## Sheets that contain sulfur compared by mean nearest-neighbour distance and band gap

The values of mean nearest-neighbour distance and band gap in this table are calculated, not measured. They come from PW91 runs in GPAW for 7 sheets that contain sulfur.

```json
[
  {"crystal": "NbSO", "mean nearest-neighbour distance (Å)": 2.22, "band gap (eV)": 0.00},
  {"crystal": "Al2SeS", "mean nearest-neighbour distance (Å)": 2.40, "band gap (eV)": 2.04},
  {"crystal": "CrSBr", "mean nearest-neighbour distance (Å)": 2.43, "band gap (eV)": 0.51},
  {"crystal": "Ga2SeS", "mean nearest-neighbour distance (Å)": 2.43, "band gap (eV)": 1.98},
  {"crystal": "W2Se3S", "mean nearest-neighbour distance (Å)": 2.48, "band gap (eV)": 1.58},
  {"crystal": "Mo2Te3S", "mean nearest-neighbour distance (Å)": 2.57, "band gap (eV)": 1.04},
  {"crystal": "In2SeS", "mean nearest-neighbour distance (Å)": 2.61, "band gap (eV)": 1.54}
]
```

Of all entries, Al2SeS shows the largest band gap (2.04 eV). The smallest band gap belongs to NbSO (0.00 eV). These data show no clear trend of mean nearest-neighbour distance with band gap. Averaged over the 4 crystals that contain selenium, the band gap is 1.79 eV. Averaged over all others, it is 0.52 eV.